### Calculated electron affinity and band gap of films with (110) faces

The table below lists the electron affinity and band gap of 14 films with (110) faces, as calculated with LDA in SIESTA 5.4.2. Structural relaxation was carried out earlier with r2SCAN, and the relaxed structures served as input for these calculations.

```
crystal         crystal structure    film  electron affinity (eV)  band gap (eV)
ScNiSb(110)          half-Heusler   8.5 Å                     3.7            0.2
Pb2TeSe(110)                 P4mm   9.5 Å                     4.3            0.6
TaRhO4(110)                I4_1md   4.7 Å                     6.7            0.7
Cs2TlMoF6(110)              Fm-3m  13.5 Å                     2.1            0.8
AlN(110)                rock salt  21.5 Å                     3.5            1.3
Ga2SeS(110)                Pmn2_1  10.4 Å                     4.3            1.4
Ge2N2O(110)                Cmc2_1  19.7 Å                     4.6            2.1
Mg2SeS(110)                P4/mmm  10.6 Å                     3.3            2.3
BN(110)               zinc blende  15.3 Å                     4.6            2.4
Sr2SeS(110)                P4/mmm  15.5 Å                     1.9            2.4
LiGe2N3(110)               Cmc2_1  14.3 Å                     3.3            2.6
SnSiO4(110)                C222_1   5.1 Å                     5.9            2.6
ZrTiO4(110)                  C2/m   7.4 Å                     4.1            3.2
CaBrCl(110)                  P2/m  10.6 Å                     2.5            4.4
```

Among all entries, CaBrCl(110) shows the largest band gap and ScNiSb(110) the smallest band gap, with values of 4.4 eV and 0.2 eV respectively. The values for electron affinity and band gap appear unrelated in this table.